**A table of volume per atom and longitudinal speed of sound for crystals that contain copper**

Calculations with MACE-MPA-0+D3(BJ) in MACE provide the volume per atom and longitudinal speed of sound of the 8 crystals that contain copper gathered in the table below.

```
crystal      structure  volume per atom (Å³)  longitudinal speed of sound (km/s)
AlGaCu2O4         C2/m                10.617                                 6.6
Sc2InCu3O6        C2/m                13.260                                 6.0
CuSiPS             R3m                17.280                                 5.9
Ga2InCuO4        P-6m2                12.134                                 5.9
Y4Cu4Se3SO4       I4mm                15.771                                 4.4
Al2CuAgSe4         I-4                22.832                                 4.3
CuAgCl2         P4/mmm                18.887                                 3.5
CuAgS             Cmcm                17.940                                 2.9
```

The volume per atom and the longitudinal speed of sound tend to run in opposite directions: where the volume per atom is larger, the longitudinal speed of sound is mostly lower. A departure from this tendency is seen for Al2CuAgSe4 and CuAgS. Of the two, Al2CuAgSe4 has the larger volume per atom, 22.832 Å³ compared with 17.940 Å³, whereas its longitudinal speed of sound, 4.3 km/s, is higher than the 2.9 km/s of CuAgS. Averaged over the 3 crystals that contain silver, the longitudinal speed of sound comes to 3.6 km/s, compared with 5.8 km/s for the remainder.